We ran PET-MAD-S 1.6 calculations in UPET for 13 crystals that contain lithium. The table shows the resulting elastic constant C44, mean nearest-neighbour distance and Debye temperature.

| crystal | structure | C44 (GPa) | mean nearest-neighbour distance (Å) | elastic Debye temperature (K) |
|---|---|---|---|---|
| Li4IN | R-3m | 25 | 2.1605 | 366.6 |
| LiSb | P4/mmm | 7 | 3.1046 | 207.2 |
| LiAlGeO4 | I-4 | 57 | 1.7956 | 479.2 |
| Li2ClF | P4/mmm | 29 | 2.3010 | 514.1 |
| LiBiF6 | R-3 | 23 | 2.0118 | 279.0 |
| Li2La | P6/mmm | 9 | 3.1310 | 192.8 |
| LiGaS2 | I-42d | 35 | 2.3207 | 347.0 |
| LiH | rock salt | 53 | 2.0008 | 1160.7 |
| NaLiCl2 | P4/mmm | 17 | 2.6953 | 365.7 |
| BaLiSb | P-6m2 | 16 | 3.0817 | 224.4 |
| SrLiN | P4_2/mmc | 26 | 2.1828 | 385.0 |
| CaLiInF6 | P-31c | 44 | 2.0619 | 381.7 |
| LiSbTe2 | R-3m | 20 | 3.0289 | 203.9 |

Crystals with a higher elastic constant C44 mostly have a smaller mean nearest-neighbour distance. LiGaS2 and LiBiF6 go against this tendency. LiGaS2 has the higher elastic constant C44 (35 GPa against 23 GPa), but its mean nearest-neighbour distance is larger (2.3207 Å against 2.0118 Å). The mean nearest-neighbour distance ranges from 1.7956 Å for LiAlGeO4 to 3.1310 Å for Li2La.